### Bulk modulus, elastic constant C44 and minimum optical phonon frequency of crystals that contain hafnium, calculated values

Below are 13 crystals that contain hafnium with their bulk modulus, elastic constant C44 and minimum optical phonon frequency. The values were calculated with PET-OMat-S, using UPET.

| crystal | structure | bulk modulus (GPa) | C44 (GPa) | min. optical phonon at Γ (cm⁻¹) |
|---|---|---|---|---|
| Hf2TiMoN4 | I4/mmm | 272 | 73 | −178.9 |
| Hf5GeN8 | I-4 | 109 | 70 | 70.0 |
| KLiHfN2 | P-4m2 | 59 | 7 | 82.1 |
| Hf3Mo2N5 | R-3m | 268 | 190 | 83.1 |
| HfTi4C2N3 | R3m | 253 | 170 | 101.2 |
| HfNiN2 | I4_1/amd | 162 | 54 | 101.7 |
| ZrHfRuN3 | P3m1 | 255 | 163 | 104.2 |
| HfZn3 | Fm-3m | 95 | 33 | 117.3 |
| ScHfMn4 | F-43m | 133 | 12 | 131.5 |
| ZrHfTiN3 | I4mm | 249 | 109 | 136.9 |
| HfTiFe4 | F-43m | 119 | 76 | 142.1 |
| HfTi4N5 | I4/m | 264 | 128 | 157.1 |
| YHfN2 | P4/mmm | 203 | 137 | 169.8 |

Across these crystals, the minimum optical phonon frequency says little about the elastic constant C44. YHfN2 has the highest minimum optical phonon frequency in the table (169.8 cm⁻¹). The lowest minimum optical phonon frequency belongs to Hf2TiMoN4 (−178.9 cm⁻¹). HfTi4C2N3 and HfNiN2 show that a similar minimum optical phonon frequency need not mean a similar elastic constant C44: 101.2 cm⁻¹ and 101.7 cm⁻¹, but 170 GPa and 54 GPa. In the phonon table, negative frequencies stand for imaginary ones. Where one appears, the structure is not stable in this form. The calculations do not establish that all of these crystals can be made. A few of them exist only on paper.